**Crystals of space group P-6m2: calculated minimum direct gaps**

Consider the 10 crystals of space group P-6m2 in the table below, whose minimum direct gaps have been obtained from HSE06 calculations run in VASP. Before these calculations, the structures were relaxed with r2SCAN, a different method. Only the mean atomic mass does not stem from the calculations, since the formula already determines it.

\begin{tabular}{lrr}
\hline
crystal & mean atomic mass (u) & minimum direct gap (eV) \\
\hline
ZnIn2SnO6 & 51.0 & 0.204 \\
La2BeSb2S & 93.7 & 1.118 \\
La2ZrS2N2 & 65.9 & 1.144 \\
Zn4Se3S & 66.3 & 1.694 \\
SrPt2PbO6 & 78.1 & 2.868 \\
LuGaIn2O6 & 57.0 & 3.273 \\
Al5GaN6 & 24.1 & 4.069 \\
LuSc2AlO6 & 38.8 & 5.298 \\
SiGeO4 & 27.5 & 6.210 \\
ZrSiO4 & 30.6 & 6.356 \\
\hline
\end{tabular}

The mean atomic mass and the minimum direct gap tend to move in opposite directions: where the mean atomic mass is higher, the minimum direct gap is usually smaller. SrPt2PbO6 and ZnIn2SnO6 go against this tendency. SrPt2PbO6 has the higher mean atomic mass (78.1 u against 51.0 u), yet its minimum direct gap is larger: 2.868 eV against 0.204 eV.